ABINIT calculations at the PBEsol level provide the band gaps listed here for 10 crystals that contain oxygen. The crystal structures had been relaxed with PBE before these calculations. The mean atomic mass is not a calculated result but follows from the formula.

| crystal | structure | band gap (eV) | mean atomic mass (u) |
|---|---|---|---|
| PbZrO3 | Amm2 | 2.6 | 69.28 |
| KNbSO2 | P4mm | 1.6 | 39.21 |
| LuNbO4 | P-4m2 | 1.3 | 55.31 |
| Ti2SiO6 | C2 | 3.5 | 24.42 |
| Yb4S3O | Pm-3m | 0.0 | 100.55 |
| ZnSnO3 | Cm | 0.0 | 46.42 |
| BaTiO3 | R3m | 2.6 | 46.64 |
| ZrSnPb2O6 | R3m | 2.9 | 72.03 |
| SrO | rock salt | 3.2 | 51.81 |
| SrTiO3 | cubic perovskite | 1.8 | 36.70 |

Across the table, knowing the mean atomic mass of a crystal says little about its band gap. A similar mean atomic mass does not imply a similar band gap: ZnSnO3 and BaTiO3 have 46.42 u and 46.64 u, but 0.0 eV and 2.6 eV.